# Longitudinal speed of sound, refractive index and Young's modulus for crystals that contain rubidium

For each of 16 crystals that contain rubidium, the longitudinal speed of sound, refractive index and Young's modulus were calculated using PBE as implemented in VASP, and the results are collected in the following table.

| crystal | longitudinal speed of sound (km/s) | long-wavelength refractive index | Young's modulus (GPa) |
|---|---|---|---|
| Rb2SnBr6 (Fm-3m) | 2.02 | 1.807 | 12 |
| CsRbHfCl6 (F-43m) | 2.11 | 1.649 | 12 |
| RbKHfCl6 (F-43m) | 2.41 | 1.660 | 14 |
| CsRbNa2H4O4 (Cm) | 2.54 | 1.495 | 12 |
| CsRbHfF6 (P3m1) | 2.58 | 1.472 | 23 |
| CsRb3H2Br2 (I4/mmm) | 2.63 | 1.616 | 16 |
| Rb3BrCl2 (P-3m1) | 2.75 | 1.630 | 19 |
| RbF (P6_3/mmc) | 3.02 | 1.364 | 16 |
| RbScPBr (R3m) | 3.96 | 2.440 | 42 |
| Rb2KScH6 (Fm-3m) | 3.98 | 1.736 | 31 |
| RbLiSO4 (P6_3) | 4.53 | 1.501 | 47 |
| RbTaO3 (P4mm) | 4.80 | 2.245 | 156 |
| RbKZn2F6 (Fm-3m) | 5.19 | 1.554 | 87 |
| RbMg2AgF6 (P4/mmm) | 5.20 | 1.552 | 93 |
| RbAlGeO4 (P6_3) | 5.26 | 1.628 | 79 |
| RbNaTa2O6 (P4/mmm) | 6.75 | 2.343 | 266 |

Within this set, the refractive index shows no systematic dependence on the Young's modulus. The mean refractive index is 1.486 for the 4 crystals that contain fluorine and 1.812 for those that do not. RbScPBr shows the highest refractive index of all entries, 2.440. At the other end of the range lies RbF, with 1.364.